# Density and transverse speed of sound of crystals that contain cadmium

We calculated the density and transverse speed of sound of 11 crystals that contain cadmium. The method was MACE-MPA-0. The calculations ran in MACE 0.3.16.

| crystal | structure | density (g/cm³) | transverse speed of sound (km/s) |
|---|---|---|---|
| Cd4HgS5 | R3m | 5.08 | 1.68 |
| Zn2Cd2Te2SeS | Pmm2 | 5.20 | 1.81 |
| CaCdAsCl | P-6m2 | 3.77 | 1.85 |
| MgCd4O5 | R3m | 5.73 | 1.90 |
| CaZnCd2O4 | P-42m | 5.13 | 2.01 |
| CdCu2GeSe2S2 | C2 | 5.02 | 2.08 |
| Cd2SnO4 | spinel | 6.71 | 2.25 |
| ZnCdCu2O4 | P4/mmm | 7.06 | 2.31 |
| ZnCdC2O6 | R32 | 4.54 | 2.92 |
| MgSc4CdO8 | F-43m | 4.12 | 3.81 |
| Mg6CdO7 | R-3m | 4.31 | 4.67 |

The highest density in the table belongs to ZnCdCu2O4, at 7.06 g/cm³. The lowest belongs to CaCdAsCl, at 3.77 g/cm³. For these crystals, knowing the density does not help to guess the transverse speed of sound.